### Films that contain aluminium compared by ionisation energy, band gap, mean nearest-neighbour distance and surface energy

Calculations with PBEsol, run in GPAW 26.7.0, provide the ionisation energy, band gap, mean nearest-neighbour distance and surface energy of the 7 films that contain aluminium in the table below.

```
crystal        crystal structure   film  ionisation energy (eV)  band gap (eV)  mean nearest-neighbour distance (Å)  surface energy (J/m²)
Al2S3(0001)                 R-3c  8.2 Å                   7.021            2.4                                 2.36                    0.1
GaAlAs2(010)              Pmc2_1  6.9 Å                   5.199            1.3                                 2.42                    0.7
Al2B3P5(010)                  Cm  3.4 Å                   5.693            1.5                                 1.96                    0.9
AlBN2(11-20)                P3m1  7.1 Å                   5.012            2.5                                 1.59                    1.1
AlInO3(11-20)                R3m  6.5 Å                   6.596            1.7                                 1.88                    1.4
AlN(10-10)              wurtzite  8.1 Å                   5.709            2.6                                 1.83                    2.3
ScAlN2(010)                 C2/m  4.5 Å                   3.836            0.4                                 1.99                    3.2
```

The smallest band gap belongs to ScAlN2(010) (0.4 eV), the largest band gap to AlN(10-10) (2.6 eV). As a rule, the band gap is smaller where the mean nearest-neighbour distance is larger. The tendency does not hold for Al2S3(0001) and Al2B3P5(010). Although Al2S3(0001) has a larger mean nearest-neighbour distance (2.36 Å against 1.96 Å), its band gap is larger than that of Al2B3P5(010) (2.4 eV against 1.5 eV). A similar mean nearest-neighbour distance, 1.96 Å for Al2B3P5(010) and 1.99 Å for ScAlN2(010), does not bring a similar band gap. The values are 1.5 eV and 0.4 eV.